This table holds longitudinal speed of sound, density and bulk modulus for 19 crystals that contain boron. The calculations used MACE-MPA-0 as implemented in MACE.

| crystal | structure | longitudinal speed of sound (km/s) | density (g/cm³) | bulk modulus (GPa) |
|---|---|---|---|---|
| Co2NiPtB4 | Pm | 6.11 | 9.94 | 279.14 |
| InBPN | P3m1 | 5.06 | 4.98 | 76.27 |
| InBSbN | R3m | 3.89 | 6.01 | 61.52 |
| B8Sb4As3P | I-4m2 | 6.12 | 5.47 | 132.81 |
| TaVB4 | Pmma | 8.32 | 8.97 | 297.62 |
| AlIn2BO6 | R32 | 6.38 | 5.16 | 138.91 |
| VWB4 | Pmma | 7.72 | 9.25 | 298.20 |
| MgSi2B2 | Pnnm | 8.44 | 2.54 | 115.09 |
| WB4 | Immm | 7.72 | 8.73 | 262.72 |
| InBAsN | P3m1 | 4.35 | 5.71 | 73.23 |
| YRe2SiB | Cmcm | 4.97 | 10.23 | 171.84 |
| ThB2C | R-3m | 5.98 | 8.80 | 193.98 |
| Ta8BC3 | P422 | 5.11 | 15.66 | 266.81 |
| FeCoW4B4 | C2/m | 6.81 | 14.25 | 390.06 |
| InBP2 | P-4m2 | 5.06 | 4.33 | 80.31 |
| CrFeB8 | P2/m | 11.08 | 4.42 | 275.03 |
| Al2B4P5N | C222 | 8.41 | 2.82 | 119.46 |
| ReMoB2 | P2/c | 6.99 | 12.37 | 403.73 |
| NaBSe2 | Amm2 | 3.57 | 3.13 | 25.68 |

In most cases, the crystal with the higher density also has the higher bulk modulus. Compare InBSbN and CrFeB8. InBSbN has a higher density (6.01 g/cm³, against 4.42 g/cm³ for CrFeB8), but a lower bulk modulus (61.52 GPa, against 275.03 GPa). Whether every crystal here can be made is not clear from these calculations. Some are hypothetical.